Computed mean nearest-neighbour distance, Debye temperature and estimated Vickers hardness of crystals that contain antimony

The table lists 6 crystals that contain antimony. For each, it gives the mean nearest-neighbour distance, Debye temperature and estimated Vickers hardness. The values were calculated with PBEsol in VASP.

| crystal | structure | mean nearest-neighbour distance (Å) | elastic Debye temperature (K) | estimated Vickers hardness (GPa) |
|---|---|---|---|---|
| In4Sb3N | P-4m2 | 2.61 | 177 | 2 |
| AlIn2Sb3 | Imm2 | 2.72 | 219 | 4 |
| Ga5In3Sb8 | I-4m2 | 2.69 | 219 | 4 |
| GaIn4Sb2P3 | R3m | 2.58 | 238 | 4 |
| Al2InSbP2 | I-4m2 | 2.47 | 338 | 5 |
| Al5SbAs4 | R3m | 2.48 | 354 | 6 |

Debye temperature and mean nearest-neighbour distance tended to move in opposite directions. A higher Debye temperature usually came with a smaller mean nearest-neighbour distance. Compare AlIn2Sb3 with In4Sb3N. The Debye temperature of AlIn2Sb3 was 219 K, that of In4Sb3N was 177 K. The mean nearest-neighbour distance came to 2.72 Å and 2.61 Å. So the mean nearest-neighbour distance of AlIn2Sb3 was larger, against the tendency. AlIn2Sb3 had the largest mean nearest-neighbour distance in the table, 2.72 Å. Al2InSbP2 had the smallest, 2.47 Å.